We calculated the surface energy and mean nearest-neighbour distance of 12 films that contain tellurium with PET-OMat-S+D3(BJ), using UPET. The results are given in the table.

```
crystal            crystal structure    film  surface energy (J/m²)  mean nearest-neighbour distance (Å)
NaSbTe2(11-20)                  R-3m   6.5 Å                  0.632                                3.054
ZnTe(10-10)                   P6_3mc  11.1 Å                  0.514                                2.586
Ca2TeSe(11-20)                   R3m   4.7 Å                  0.474                                2.804
Zn5Te2SeS2(010)                 Imm2   4.1 Å                  0.440                                2.390
Mg3HgTe2S2(11-20)               P3m1   4.3 Å                  0.388                                2.494
Zn2HgTe3(11-20)                 P3m1   8.8 Å                  0.346                                2.644
Zn2Hg3Te4Se(010)                  Cm   6.7 Å                  0.341                                2.622
ZnCdTe2(11-20)                  P3m1  11.3 Å                  0.332                                2.687
CdTe(10-10)                 wurtzite  12.1 Å                  0.326                                2.791
HgZnTe2(11-20)                   R3m   4.4 Å                  0.287                                2.644
CdHgTeS(11-20)                   R3m   4.4 Å                  0.267                                2.564
HgTe(110)                zinc blende   9.4 Å                  0.255                                2.779
```

Across the table, the surface energy does not predict the mean nearest-neighbour distance in any clear way. The highest surface energy in the table is that of NaSbTe2(11-20), 0.632 J/m². The lowest is that of HgTe(110), 0.255 J/m².